The table below lists the volume per atom, minimum optical phonon frequency and density of 13 crystals that contain antimony, as calculated with PBEsol in VASP 6.6.1. Mean atomic masses were derived from the formulas and are not outputs of the calculations.

```
crystal     structure  volume per atom (Å³)  mean atomic mass (u)  min. optical phonon at Γ (cm⁻¹)  density (g/cm³)
In2AuSb2         P2/c                  24.4                 134.0                            16.26              9.1
GaBSbN         Pmn2_1                  14.7                  54.1                            86.59              6.1
In4Sb3N         P-43m                  28.8                 104.8                            39.51              6.1
Sb2TeS2        I4/mmm                  24.6                  87.0                           -63.30              5.9
In2SbAs           R3m                  31.4                 106.6                            35.39              5.6
AlGaIn2Sb4      P-42m                  31.7                 101.7                            39.91              5.3
CdSnSbP           R3m                  29.9                  96.0                            40.32              5.3
B3SbAsP          Imm2                  14.2                  43.3                           136.49              5.1
CaBe2Sb2        P-3m1                  21.6                  60.3                            39.90              4.6
Al4GaSb4P         R3m                  27.3                  69.6                            35.25              4.2
Al4SbAsN2       P-42m                  16.6                  41.6                           108.92              4.2
Al5Sb3As2        Imm2                  26.6                  65.0                            55.69              4.1
CsK2Sb        Heusler                  39.1                  83.2                            50.16              3.5
```

An inverse relation between minimum optical phonon frequency and mean atomic mass is observed: a higher minimum optical phonon frequency mostly goes with a lower mean atomic mass. Compare AlGaIn2Sb4 and Al4GaSb4P: the minimum optical phonon frequency is higher for AlGaIn2Sb4 (39.91 cm⁻¹ against 35.25 cm⁻¹), whereas the mean atomic mass of AlGaIn2Sb4 is higher (101.7 u against 69.6 u). This does not follow the tendency.

Similarly, the results for In4Sb3N and Sb2TeS2 do not fit the tendency. With 39.51 cm⁻¹ and -63.30 cm⁻¹, respectively, the minimum optical phonon frequency is higher for In4Sb3N, but the mean atomic mass of In4Sb3N, 104.8 u, is higher than that of Sb2TeS2, 87.0 u. The minimum optical phonon frequencies range from -63.30 cm⁻¹ for Sb2TeS2 to 136.49 cm⁻¹ for B3SbAsP. A negative entry in the phonon frequency table is to be read as an imaginary frequency, which shows that the structure is unstable in this form.